This table gives calculated effective hole mass, band gap and effective electron mass for 11 crystals of space group I-42d. The method is PBEsol, and the program is VASP 6.6.1.

| crystal | hole mass (mₑ) | band gap (eV) | electron mass (mₑ) |
|---|---|---|---|
| SiGe2Sn | 0.06 | 0.3 | 0.116 |
| MgSnN2 | 0.35 | 1.0 | 0.131 |
| Zr2SiN4 | 1.05 | 1.3 | 0.589 |
| MgGeP2 | 0.27 | 1.3 | 0.354 |
| NaGaTe2 | 0.36 | 1.4 | 0.186 |
| LiInTe2 | 0.34 | 1.5 | 0.192 |
| ScAgS2 | 1.11 | 1.6 | 0.839 |
| NaGaSe2 | 0.45 | 1.7 | 0.200 |
| TaNbGa2O8 | 1.26 | 2.1 | 0.552 |
| LiInS2 | 0.56 | 2.2 | 0.289 |
| NaGaS2 | 0.62 | 2.6 | 0.273 |

The effective electron mass and the effective hole mass tend to rise together: a larger effective electron mass usually comes with a larger effective hole mass. Compare MgGeP2 with NaGaTe2: a larger effective electron mass for MgGeP2 (0.354 mₑ against 0.186 mₑ) comes with a smaller effective hole mass (0.27 mₑ against 0.36 mₑ).

The effective electron mass drops step by step along NaGaS2 0.273 mₑ, NaGaSe2 0.200 mₑ, NaGaTe2 0.186 mₑ, where a single element moves down its group. ScAgS2 has the largest effective electron mass in the table, 0.839 mₑ, and SiGe2Sn has the smallest, at 0.116 mₑ.